**Mean nearest-neighbour distance and surface energy of films that contain iridium**

Each row of the table belongs to one of 15 films that contain iridium and shows its mean nearest-neighbour distance and surface energy, as SevenNet 0.13.0 calculates them with SevenNet-0.

```
crystal            crystal structure    film  mean nearest-neighbour distance (Å)  surface energy (J/m²)
YIr(110)                   CsCl type   4.8 Å                                 2.85                    1.1
IrSn(11-20)                NiAs type   8.1 Å                                 2.67                    1.3
CoIr(10-10)                NiAs type   9.2 Å                                 2.52                    2.1
Al4CuIr(100)                    I422   6.1 Å                                 2.50                    1.3
Al3NiCuIr(110)                  P4mm   6.3 Å                                 2.49                    1.3
Co3Ir(110)                    Cmc2_1   8.7 Å                                 2.47                    2.3
IrAs2(001)                    P2_1/c  11.4 Å                                 2.44                    0.9
Al4NiIr2Ru(10-10)               R-3m   4.8 Å                                 2.43                    2.1
PtIrSi2(001)                  P2_1/m  18.1 Å                                 2.41                    0.9
PdIrSi2(100)                  Pmn2_1   7.0 Å                                 2.36                    1.0
Na4IrO4(001)                    I4/m   9.5 Å                                 2.10                    0.4
IrRuO4(010)                     Cmmm  12.6 Å                                 1.95                    1.0
RhIrO4(100)                     Cmmm   6.4 Å                                 1.94                    1.0
IrMoO5(010)                     Amm2   9.9 Å                                 1.90                    0.4
TiIrO4(100)                    I-4m2   3.9 Å                                 1.89                    0.5
```

In most cases, a crystal with a larger mean nearest-neighbour distance also shows a higher surface energy. YIr(110) runs against this tendency: its mean nearest-neighbour distance is larger than that of Co3Ir(110) (2.85 Å against 2.47 Å), yet its surface energy is lower (1.1 J/m² against 2.3 J/m²). Of all entries, YIr(110) has the largest mean nearest-neighbour distance, at 2.85 Å, and TiIrO4(100) the smallest mean nearest-neighbour distance, at 1.89 Å. Compare IrAs2(001) and Al4NiIr2Ru(10-10): the mean nearest-neighbour distance is 2.44 Å and 2.43 Å, nearly equal, while the surface energy is 0.9 J/m² and 2.1 J/m².